## Electron affinity and minimum direct gap of single layers from calculation

The table below gives the electron affinity and minimum direct gap for 11 single layers. All values were obtained from LDA calculations carried out in GPAW. The geometries underlying these results were relaxed with HSE06+D3 in a preceding step.

```
crystal,electron affinity (eV),minimum direct gap (eV)
CaCl2O4,1.418,3.25
Ga2SnI6,4.029,2.28
AsSe2,3.454,1.92
SiBiTe3,3.986,1.68
InS,4.771,1.65
Al2Se5,3.921,1.59
SbSe2,4.058,1.53
PdPt3S8,5.264,1.41
As2Te2S,4.284,1.02
InSiTe3,4.650,0.82
Sb2Te2Se,4.497,0.82
```

Of all entries, the electron affinity is largest for PdPt3S8, at 5.264 eV, and smallest for CaCl2O4, at 1.418 eV. The minimum direct gap and the electron affinity are inversely correlated: where the minimum direct gap is larger, the electron affinity is usually smaller. This trend is not without exceptions. InS has a larger minimum direct gap than As2Te2S (1.65 eV against 1.02 eV), yet its electron affinity is larger (4.771 eV against 4.284 eV).